We worked through 9 crystals that contain silver in UPET, computing the minimum optical phonon frequency, elastic constant C44, Poisson's ratio and transverse speed of sound of each with PET-OMat-S, and the results went into the table below.

| crystal | structure | min. optical phonon at Γ (cm⁻¹) | C44 (GPa) | Poisson's ratio | transverse speed of sound (km/s) |
|---|---|---|---|---|---|
| Y3Ag4 | R-3 | 36.1 | 19.3 | 0.3534 | 1.73 |
| Al3Cu2Ag | P4/mmm | 43.7 | 14.3 | 0.3872 | 2.02 |
| Ag2RhIr | P3m1 | 52.7 | 35.7 | 0.3328 | 2.11 |
| Al2Co2Ag | R-3m | 52.7 | 47.2 | 0.3283 | 2.68 |
| Al2Ni2Ag | R-3m | 57.8 | 52.0 | 0.3354 | 2.61 |
| Al7Ag | Fm-3m | 74.1 | 22.4 | 0.3687 | 2.40 |
| TiAlAg | P6_3/mmc | 76.0 | 44.3 | 0.2820 | 3.00 |
| TiCu2AgW | I4mm | 84.6 | 78.7 | 0.3556 | 2.09 |
| CuAg2Rh | P4/mmm | 89.7 | 63.9 | 0.3577 | 1.98 |

As a tendency rather than a strict rule, the crystals with the higher elastic constants C44 also had the higher minimum optical phonon frequencies. Take Al2Co2Ag and Al7Ag. Al2Co2Ag had a higher elastic constant C44 (47.2 GPa vs. 22.4 GPa) but a lower minimum optical phonon frequency (52.7 cm⁻¹ vs. 74.1 cm⁻¹), which went against the trend.